Log entry: mean nearest-neighbour distance and formation energy of crystals of four elements

This entry collects mean nearest-neighbour distance and formation energy of 8 crystals of four elements. We calculated everything with r2SCAN, using VASP.

| crystal | mean nearest-neighbour distance (Å) | formation energy (eV/atom) |
|---|---|---|
| TaAl2SbO8 (P2) | 1.90 | −2.81 |
| ZrHfCN (Cm) | 2.29 | −1.62 |
| AlCoNO (Pmc2_1) | 1.86 | −1.46 |
| Cu2HgSiO4 (Pmn2_1) | 1.80 | −1.34 |
| CaMg2BiN (P4/mmm) | 2.44 | −0.82 |
| In2Au2SnSb (Amm2) | 2.86 | −0.14 |
| Ni2Mo2SiGe3 (Pm) | 2.40 | −0.10 |
| CoNiPdPt (P2/m) | 2.60 | −0.03 |

Of all crystals in the table, CoNiPdPt has the highest formation energy (−0.03 eV/atom) and TaAl2SbO8 the lowest formation energy (−2.81 eV/atom). Roughly speaking, mean nearest-neighbour distance follows formation energy: a higher formation energy mostly goes with a larger mean nearest-neighbour distance. Compare Cu2HgSiO4 with TaAl2SbO8: formation energy is −1.34 eV/atom and −2.81 eV/atom, mean nearest-neighbour distance is 1.80 Å and 1.90 Å. So Cu2HgSiO4 has the higher formation energy but the smaller mean nearest-neighbour distance.